Crystals that contain potassium, calculated band gap, volume per atom and maximum zone-centre phonon frequency without LO shift

This table holds calculated band gap, volume per atom and maximum zone-centre phonon frequency without LO shift for 12 crystals that contain potassium. The method was r2SCAN, and the program was the unnamed code.

| crystal | band gap (eV) | volume per atom (Å³) | max. phonon at Γ, no LO shift (cm⁻¹) |
|---|---|---|---|
| KTi2PC (P4mm) | 0.0 | 22.1 | 578 |
| KCd4P3 (R-3m) | 0.3 | 24.5 | 270 |
| KNaGa2Te4 (I422) | 0.8 | 30.9 | 228 |
| KTaS3 (R3c) | 1.0 | 23.2 | 491 |
| K2TaVO6 (Fm-3m) | 1.0 | 11.8 | 878 |
| KInSe2 (R-3m) | 1.7 | 27.4 | 191 |
| K4GeCS6 (P-62m) | 1.9 | 28.3 | 886 |
| ThKCuS3 (Cmcm) | 2.3 | 25.1 | 334 |
| K2TaSbO6 (Fm-3m) | 3.4 | 12.5 | 887 |
| K2CrO4 (Cmcm) | 3.4 | 17.7 | 964 |
| KLiTa2O6 (R3) | 3.5 | 12.4 | 950 |
| K2WO4 (C2/m) | 5.2 | 18.3 | 942 |

A higher maximum zone-centre phonon frequency without LO shift usually goes with a larger band gap in this table. The trend fails for KTi2PC against KInSe2. Maximum zone-centre phonon frequency without LO shift: 578 cm⁻¹ and 191 cm⁻¹. Band gap: 0.0 eV and 1.7 eV. The band gap of KTi2PC is smaller despite the higher maximum zone-centre phonon frequency without LO shift.

K2TaVO6 and ThKCuS3 are another exception. K2TaVO6 has the higher maximum zone-centre phonon frequency without LO shift, 878 cm⁻¹ against 334 cm⁻¹. Yet its band gap is smaller, 1.0 eV against 2.3 eV. The band gap is largest for K2WO4 and smallest for KTi2PC. The two values are 5.2 eV and 0.0 eV.